A table of electron affinity, band gap and ionisation energy for films that contain oxygen

The table below lists the electron affinity, band gap and ionisation energy of 11 films that contain oxygen, and every value in it was calculated with PBEsol+D3(BJ) in SIESTA. The structures used here were not relaxed with the same method but had been relaxed beforehand with PBEsol.

| crystal | crystal structure | film | electron affinity (eV) | band gap (eV) | ionisation energy (eV) |
|---|---|---|---|---|---|
| NaAgO2(100) | C2/m | 8.4 Å | 4.9 | 0.502 | 5.4 |
| In2Ag3BiO6(010) | C2/m | 5.1 Å | 3.6 | 1.160 | 4.8 |
| GeO2(110) | rutile | 9.4 Å | 6.4 | 1.237 | 7.6 |
| Sb2O3(001) | Pccn | 8.1 Å | 3.6 | 2.006 | 5.6 |
| Ga2O3(100) | C2/m | 17.9 Å | 4.9 | 2.125 | 7.1 |
| AlGaO3(11-20) | R3c | 7.3 Å | 4.8 | 2.221 | 7.0 |
| SiGeO4(010) | Cmmm | 12.3 Å | 5.5 | 2.261 | 7.8 |
| NaAlO2(11-20) | R-3m | 4.3 Å | 2.3 | 2.355 | 4.6 |
| Si2N2O(010) | Cmc2_1 | 5.5 Å | 3.7 | 2.669 | 6.4 |
| ZnSnO3(0001) | R-3 | 4.7 Å | 3.9 | 2.781 | 6.6 |
| Al2O3(100) | C2/m | 17.3 Å | 2.7 | 4.217 | 6.9 |

If we sort the table by electron affinity, GeO2(110) comes out on top with 6.4 eV, and NaAlO2(11-20) sits at the bottom with 2.3 eV. As a rule of thumb for this table, a larger electron affinity mostly comes with a higher ionisation energy, even if not every pair of crystals follows it. Not every pair follows the trend, however. NaAgO2(100) has a larger electron affinity than Al2O3(100), with 4.9 eV compared with 2.7 eV, but its ionisation energy of 5.4 eV is lower than the 6.9 eV of Al2O3(100). If we separate the crystals that contain aluminium from the others, we find a mean electron affinity of 3.3 eV for these 3 and 4.6 eV for the remaining ones.